Density and mean nearest-neighbour distance of crystals of three elements

The density and mean nearest-neighbour distance given here for 13 crystals of three elements are calculated values, obtained with SevenNet-l3i5 in SevenNet 0.13.0. The mean atomic mass follows from the composition and is therefore not a calculated result.

| crystal | mean atomic mass (u) | density (g/cm³) | mean nearest-neighbour distance (Å) |
|---|---|---|---|
| LiGaO2 (Pna2_1) | 27.2 | 4.01 | 1.901 |
| TiCrN2 (P4/mmm) | 32.0 | 5.72 | 2.090 |
| TiGe3O8 (Immm) | 32.8 | 5.45 | 1.909 |
| KCuCl3 (cubic perovskite) | 41.8 | 3.04 | 2.626 |
| LaScO3 (cubic perovskite) | 46.4 | 5.68 | 2.207 |
| Y3GaN4 (P-43m) | 49.1 | 4.86 | 2.138 |
| Zr6B5C (C2/m) | 51.1 | 5.87 | 2.406 |
| ZnCuAs (half-Heusler) | 67.9 | 6.57 | 2.558 |
| Fe2NiSn (F-43m) | 72.3 | 8.88 | 2.599 |
| AgRu3Si2 (P6/mmm) | 77.9 | 8.16 | 2.535 |
| Si2Ge3Pb (I-4m2) | 80.2 | 5.26 | 2.488 |
| Zn5HgTe6 (P3m1) | 107.8 | 5.83 | 2.694 |
| GaIn3Sb4 (Amm2) | 112.7 | 5.34 | 2.797 |

The largest mean nearest-neighbour distance in the table is found for GaIn3Sb4 (2.797 Å), the smallest for LiGaO2 (1.901 Å). A larger mean nearest-neighbour distance is in general accompanied by a higher mean atomic mass. One departure is seen for KCuCl3, whose mean nearest-neighbour distance of 2.626 Å is larger than the 2.488 Å of Si2Ge3Pb, while its mean atomic mass of 41.8 u is lower than the 80.2 u of Si2Ge3Pb.